Calculated volume per atom, band gap on the k-point mesh and maximum atomic spin moment for crystals of space group C2/c

For 14 crystals of space group C2/c, I calculated the volume per atom, band gap on the k-point mesh and maximum atomic spin moment with PBE+U in VASP 6.6.1, and the results are in the table below. A gap below 0.1 eV counts as zero.

| crystal | volume per atom (Å³) | gap on the k-point mesh (eV) | max. spin moment of an atom (μB) |
|---|---|---|---|
| FeAg4SbO6 | 14.78 | 0.17 | 4.3 |
| FeCuMo2O8 | 11.16 | 0.51 | 4.3 |
| LiCoGe2O6 | 11.48 | 1.38 | 3.1 |
| ScMnWO6 | 11.76 | 1.55 | 3.8 |
| KFe2F6 | 16.17 | 1.73 | 4.4 |
| Cr2Al2CdO7 | 13.28 | 1.87 | 2.9 |
| Cs2Co3O4 | 17.27 | 1.98 | 2.6 |
| Li6MnNi2O6 | 9.19 | 2.35 | 4.6 |
| TaFePbO5 | 14.66 | 2.43 | 4.2 |
| BaInFeF7 | 15.03 | 2.46 | 3.8 |
| Li2VF5 | 11.10 | 2.46 | 1.9 |
| SrFe4O7 | 15.39 | 3.11 | 4.2 |
| RbGdW2O8 | 14.35 | 3.27 | 6.8 |
| Li2MnP2O7 | 13.28 | 3.47 | 4.6 |

Looking at maximum atomic spin moment, RbGdW2O8 comes out highest at 6.8 μB and Li2VF5 lowest at 1.9 μB. As far as this table goes, knowing the band gap on the k-point mesh tells you little about the maximum atomic spin moment. TaFePbO5 and Li2VF5 have nearly the same band gap on the k-point mesh (2.43 eV and 2.46 eV), but clearly different values of the maximum atomic spin moment: 4.2 μB against 1.9 μB.